The longitudinal speed of sound and density below were calculated for 17 crystals that contain arsenic with PET-OMAD-S, using UPET 0.3.1.

```
crystal          structure  longitudinal speed of sound (km/s)  density (g/cm³)
Al5SbAs2P2             R3m                                5.79             3.39
MgSiAs2             Pna2_1                                5.11             3.58
Al2AsP              P4/mmm                                5.99             3.90
AlBAs2                 R3m                                5.94             4.29
Al7InSb7As              Cm                                4.46             4.42
Ga4AsP3              P-4m2                                5.43             4.47
Al3Ga3Sb2As3P           Cm                                4.89             4.53
Ga2AsP               P-4m2                                5.14             4.77
Ga3As2P              I-4m2                                4.92             4.95
Al2Ga2In4Sb3As5         Cm                                4.08             5.23
GaInBAs3              P3m1                                4.55             5.46
AlIn5Sb4As2             Cm                                3.67             5.47
Ga2In2SbAs3           Pmm2                                4.00             5.54
GaIn3SbAs3              Pm                                3.82             5.58
Ga2In2Sb3As            R3m                                3.66             5.59
Sr3Zn6Sb3As2P         P31m                                3.80             5.61
ZnSiBiAs               R3m                                3.61             6.12
```

- A higher density tends to go with a lower longitudinal speed of sound.
- Compare Ga2AsP and Al7InSb7As: the density of Ga2AsP is higher (4.77 g/cm³ against 4.42 g/cm³), but its longitudinal speed of sound is higher (5.14 km/s against 4.46 km/s).
- Al2AsP and Al5SbAs2P2 are another exception: Al2AsP has the higher density (3.90 g/cm³ against 3.39 g/cm³), but its longitudinal speed of sound is higher (5.99 km/s against 5.79 km/s).